Computed Poisson's ratio, longitudinal speed of sound, formation energy and volume per atom for a set of crystals of space group C2/m

Listed: Poisson's ratio, longitudinal speed of sound, formation energy and volume per atom of 13 crystals of space group C2/m. All values were calculated with MACE-MPA-0 in MACE.

| crystal | Poisson's ratio | longitudinal speed of sound (km/s) | formation energy (eV/atom) | volume per atom (Å³) |
|---|---|---|---|---|
| ThZr2O6 | 0.3060 | 5.8 | −3.661 | 15.20 |
| Al3InO6 | 0.2637 | 7.6 | −2.706 | 11.07 |
| LaTaPb2O6 | 0.3441 | 4.2 | −2.482 | 15.84 |
| LaNbPb2O6 | 0.3266 | 4.4 | −2.366 | 15.91 |
| TiSiSn2O8 | 0.2701 | 7.9 | −2.318 | 10.87 |
| Sc5Ga2N7 | 0.2511 | 8.4 | −1.373 | 10.96 |
| ZrTa2N3 | 0.4000 | 5.7 | −1.209 | 11.43 |
| Zr4Cr3N7 | 0.2914 | 7.3 | −1.131 | 10.73 |
| TaNbC2 | 0.2657 | 7.6 | −0.597 | 11.32 |
| CsLaNi4As4 | 0.3471 | 3.8 | −0.488 | 19.76 |
| Co3Ir2Si10 | 0.3867 | 6.0 | −0.476 | 14.01 |
| NbW6 | 0.3239 | 5.5 | −0.038 | 16.31 |
| Co3Ni3Pt2 | 0.2869 | 5.4 | −0.026 | 12.39 |

Longitudinal speed of sound: maximum for Sc5Ga2N7 (8.4 km/s), minimum for CsLaNi4As4 (3.8 km/s). A tendency is seen for the longitudinal speed of sound to be lower in crystals whose volume per atom is larger. An exception is ThZr2O6: its volume per atom is larger than that of Co3Ni3Pt2 (15.20 Å³ against 12.39 Å³), yet its longitudinal speed of sound is higher (5.8 km/s against 5.4 km/s). Averaged over the 3 crystals that contain lanthanum, the longitudinal speed of sound is 4.1 km/s. Over the remaining crystals it is 6.7 km/s. Whether each of these crystals can actually be made is not established by such calculations, and some are known only on paper.